Point defects in crystals that contain mercury and their defect formation energy and gap between filled and empty levels

The table below lists the defect formation energy and gap between filled and empty levels of 6 point defects in crystals that contain mercury. All values were calculated with r2SCAN+rVV10 in the unnamed plane-wave code.

<table>
<tr><th>crystal</th><th>crystal structure</th><th>defect</th><th>defect formation energy (eV)</th><th>gap between filled and empty levels (eV)</th></tr>
<tr><td>GaCuHg2Se4</td><td>I-42m</td><td>Cu-on-Ga antisite, cell of 32 atoms</td><td>1.60</td><td>0.00</td></tr>
<tr><td>ZnHgSeS</td><td>P3m1</td><td>S-on-Se antisite (next to 4 Zn), cell of 32 atoms</td><td>−0.28</td><td>0.23</td></tr>
<tr><td>Zn3Hg2Se5</td><td>R3m</td><td>Se vacancy (site 2 of 5), cell of 29 atoms</td><td>1.39</td><td>0.57</td></tr>
<tr><td>Tl2HgSiTe4</td><td>I-42m</td><td>Si vacancy, cell of 31 atoms</td><td>2.21</td><td>0.61</td></tr>
<tr><td>CdHgS2</td><td>R3m</td><td>S vacancy (next to 1 Cd and 3 Hg), cell of 27 atoms</td><td>1.82</td><td>1.34</td></tr>
<tr><td>HgO</td><td>Pnma</td><td>O vacancy, cell of 31 atoms</td><td>0.51</td><td>1.71</td></tr>
</table>

There is no discernible relation between the gap between filled and empty levels and the defect formation energy in these data. The defect energies are for neutral defects. They refer to atoms exchanged with the pure elements.